Band gaps of crystals that contain strontium

This report covers 9 crystals that contain strontium. Their band gaps were obtained from r2SCAN+rVV10 calculations carried out with VASP 6.6.1. Unlike the other columns, the mean atomic mass needs no calculation. It follows from the formula.

```
crystal   structure  band gap (eV)  mean atomic mass (u)
SrCl2           R3m            4.8                 52.84
SrHfBr6         R-3            3.1                 93.19
SrO       rock salt            3.7                 51.81
Sr2PbSe3      P-3m1            2.1                103.23
Sr2Sb3P        P3m1            0.0                 95.25
SrHfBr6       Fm-3m            3.3                 93.19
Sr2Sb3P       P-3m1            0.0                 95.25
SrSiI6         R-3m            0.2                109.64
SrTa2As4       I422            0.0                107.03
```

A lower mean atomic mass is usually found in the crystals with a larger band gap, although not in every case. An example that breaks the trend is SrSiI6, which has a larger band gap than Sr2Sb3P (P3m1) (0.2 eV and 0.0 eV) but a mean atomic mass that is higher (109.64 u and 95.25 u).